Crystals of four elements and their calculated refractive index at 589 nm and band gap

Calculations with SCAN in VASP give the refractive index at 589 nm and band gap for the 6 crystals of four elements in the table below. We did not relax the structures with the same method: that step had already been done with r2SCAN.

\begin{tabular}{lrr}
\hline
crystal & refractive index at 589 nm & band gap (eV) \\
\hline
GaCd2AgO4 (I-42m) & 2.05 & 0.000 \\
In3SbAsP (Pm) & 3.96 & 0.000 \\
GaCd2AgO4 (Ama2) & 1.97 & 0.000 \\
Cu2HgGeS4 (I-42m) & 2.99 & 0.228 \\
Sr2SiGeO6 (Pmma) & 2.05 & 1.579 \\
Sr2SiGeO6 (P4/mmm) & 2.04 & 1.764 \\
\hline
\end{tabular}

Of all the crystals in the table, In3SbAsP has the highest refractive index at 589 nm, 3.96, and GaCd2AgO4 (Ama2) the lowest, 1.97. The band gap and the refractive index at 589 nm do not appear to be related in any clear way here.